Crystals of space group I4/mcm that contain aluminium: density, lattice parameter c and maximum zone-centre phonon frequency without LO shift

This table covers 7 crystals of space group I4/mcm that contain aluminium. The density, lattice parameter c and maximum zone-centre phonon frequency without LO shift shown for each were calculated with SevenNet-0, with SevenNet 0.13.0 as the code.

\begin{tabular}{lrrr}
\hline
crystal & density (g/cm³) & c (Å) & max. phonon at Γ, no LO shift (cm⁻¹) \\
\hline
YAlO3 & 5.26 & 7.50 & 766.4 \\
AlInO3 & 6.03 & 7.17 & 878.4 \\
ScAlO3 & 4.10 & 7.22 & 904.0 \\
AlGaO3 & 4.85 & 6.77 & 1188.4 \\
Th2Al & 9.63 & 5.64 & 314.1 \\
LaAlO3 & 6.38 & 7.67 & 730.1 \\
LuAlO3 & 8.31 & 7.38 & 796.0 \\
\hline
\end{tabular}

The maximum zone-centre phonon frequency without LO shift is highest for AlGaO3 (1188.4 cm⁻¹) and lowest for Th2Al (314.1 cm⁻¹). Crystals with a higher density tend to have a lower maximum zone-centre phonon frequency without LO shift, though not in every case.

For AlInO3 against YAlO3 it works the other way: the higher density belongs to AlInO3 (6.03 g/cm³ against 5.26 g/cm³), but the maximum zone-centre phonon frequency without LO shift of AlInO3 is higher (878.4 cm⁻¹ against 766.4 cm⁻¹). We can follow one group of the periodic table in the series ScAlO3 904.0 cm⁻¹, YAlO3 766.4 cm⁻¹, LaAlO3 730.1 cm⁻¹. With each step down, the maximum zone-centre phonon frequency without LO shift drops.